Listed here are 16 point defects in crystals that contain aluminium together with their distance to the site's neighbours and change in volume per atom. All values were obtained from PBEsol calculations carried out in Quantum ESPRESSO.

| crystal | crystal structure | defect | mean distance to neighbours (Å) | change in volume (%) |
|---|---|---|---|---|
| Al2PN | R3m | 12.5% Si | 1.83 | -1.512 |
| AlTlF4 | P4/mmm | 6.25% O | 1.88 | -0.887 |
| AlGaB4N6 | Pm | Zn-doped, cell of 24 atoms | 1.90 | 5.791 |
| AlBN2 | P-4m2 | O-doped, cell of 32 atoms | 1.90 | 1.169 |
| AlGa2N3 | P3m1 | P-doped, cell of 48 atoms | 2.18 | 2.997 |
| YSc3AlN5 | Imm2 | 20% C | 2.31 | 1.487 |
| Al2Rh | antifluorite | Ni-doped, cell of 24 atoms | 2.47 | -1.095 |
| GaAlP2 | P3m1 | 16.7% Se | 2.48 | 3.538 |
| MnAl6 | Cmcm | Co-doped, cell of 28 atoms | 2.53 | -0.568 |
| Al10Cu4Ru | R-3m | 10% Cd | 2.59 | 2.391 |
| Al2RhRu | P4/mmm | Pd-doped, cell of 32 atoms | 2.61 | 0.287 |
| AlCu | R-3m | Zn-doped, cell of 32 atoms | 2.65 | -0.300 |
| Cr2AlC | P6_3/mmc | 12.5% In | 2.77 | 1.671 |
| TaAlRu2 | P4/mmm | Ir-doped, cell of 32 atoms | 2.84 | 0.058 |
| LiAl2AgPd4 | R-3m | 25% Cd | 2.87 | 2.751 |
| ZrAl3 | I4/mmm | Hf-doped, cell of 32 atoms | 2.88 | -0.204 |

For the crystals listed, the change in volume per atom varies without any clear dependence on the distance to the site's neighbours. In terms of distance to the site's neighbours, AlTlF4 with 6.25% O (1.88 Å) and Zn-doped AlGaB4N6 (1.90 Å) are almost indistinguishable. Their change in volume per atom, however, is -0.887 % and 5.791 % respectively. Taken as a group, the 5 crystals that contain nitrogen average 2.02 Å in distance to the site's neighbours. The others average 2.60 Å. Among these crystals, Hf-doped ZrAl3 shows the largest distance to the site's neighbours (2.88 Å), while Al2PN with 12.5% Si shows the smallest (1.83 Å).